### Crystals of four elements and their volume per atom and formation energy

We look at the volume per atom and formation energy of 9 crystals of four elements. The numbers are calculated, not measured. The method is PBE, and the program is SIESTA. Note the difference in origin: the mean atomic mass is set by the formula, while the other values are calculated.

```
crystal	structure	mean atomic mass (u)	volume per atom (Å³)	formation energy (eV/atom)
Cs2SnPbI6	P4/mmm	135	51.25	-1.265
Hf4ZnGa6Ag	C2/m	109	17.36	-0.316
CoPd3Te2S2	P3m1	87	18.66	-0.148
Ti2PdRuGe4	Pm	74	16.68	-0.323
ZrSnPb2O6	P4mm	72	14.81	-1.936
ZrTiPb2O6	P4mm	65	14.06	-2.460
Hf2GeSnO8	C2/m	56	11.08	-2.280
Ca2NbBiO6	P4/mmm	48	15.24	-2.217
Li2CdSnS4	Pmn2_1	47	23.64	-0.901
```

The range of the volume per atom runs from 11.08 Å³ for Hf2GeSnO8 to 51.25 Å³ for Cs2SnPbI6. The formation energy and the volume per atom tend to go together. A higher formation energy mostly comes with a larger volume per atom. An exception appears with Hf4ZnGa6Ag and Cs2SnPbI6. Of the two, Hf4ZnGa6Ag has the higher formation energy: -0.316 eV/atom versus -1.265 eV/atom. Its volume per atom, however, is smaller: 17.36 Å³ versus 51.25 Å³. Split the table into two groups. The 4 crystals that contain oxygen average 13.80 Å³ in volume per atom. The rest average 25.52 Å³.